The Poisson's ratio, band gap and estimated Vickers hardness shown for these 9 crystals that contain arsenic come from r2SCAN+D4 calculations run in the unnamed code.

| crystal | structure | Poisson's ratio | band gap (eV) | estimated Vickers hardness (GPa) |
|---|---|---|---|---|
| GaAlAs2 | R3m | 0.247 | 1.41 | 7 |
| In3AsP2 | I-4m2 | 0.290 | 0.74 | 5 |
| Al4AsP3 | Amm2 | 0.262 | 1.66 | 8 |
| AlAs | zinc blende | 0.257 | 1.80 | 7 |
| GaIn3As4 | P-43m | 0.280 | 0.27 | 5 |
| Ga3InAs4 | P-43m | 0.253 | 0.64 | 6 |
| BAs | zinc blende | 0.134 | 1.37 | 21 |
| GaAs | zinc blende | 0.234 | 1.06 | 7 |
| Ga4AsP3 | Amm2 | 0.234 | 1.65 | 8 |

Crystals with a higher Poisson's ratio tend to have a lower estimated Vickers hardness, though not in every case. Compared with GaAlAs2, Al4AsP3 has the higher Poisson's ratio (0.262 against 0.247) and still the higher estimated Vickers hardness (8 GPa against 7 GPa). The highest Poisson's ratio is found for In3AsP2 and the lowest for BAs, with 0.290 and 0.134. The series BAs 0.134, AlAs 0.257, GaAs 0.234 changes a single element down its group, and the Poisson's ratio changes direction along the way.